# Computed band gap and volume per atom, crystals of four elements

Calculated band gap and volume per atom for 9 crystals of four elements are tabulated here. Method: LDA, program: SIESTA 5.4.2. Mean atomic mass comes from the formula alone, not from the calculations.

```
crystal     structure  mean atomic mass (u)  band gap (eV)  volume per atom (Å³)
Cs2SnI5Br        I4mm                   122            0.0                37.616
GaBiTeSe2         R3m                   113            0.0                25.883
Mg2Hg2Te3S       Pmm2                   108            0.5                30.448
ZrZn4Bi2P2     P4/mmm                    93            0.0                21.163
BaSr3Br2N2         Pm                    74            1.6                24.130
NiPd2PtSi4         Pm                    72            0.0                13.683
MgCd2SeS2        P3m1                    65            1.5                24.556
ScGa2InO6          R3                    40            2.9                10.618
TiSi2GeO8        P3m1                    25            4.5                19.357
```

Crystals with a higher mean atomic mass mostly have a larger volume per atom. ZrZn4Bi2P2 and MgCd2SeS2 run against this: ZrZn4Bi2P2 has the higher mean atomic mass (93 u against 65 u), yet its volume per atom is smaller, 21.163 Å³ against 24.556 Å³. Of all entries, Cs2SnI5Br has the largest volume per atom at 37.616 Å³, while ScGa2InO6 has the smallest at 10.618 Å³.

LDA usually gives band gaps below the measured values. These calculations do not show whether all of these crystals can be made, and some exist only on paper.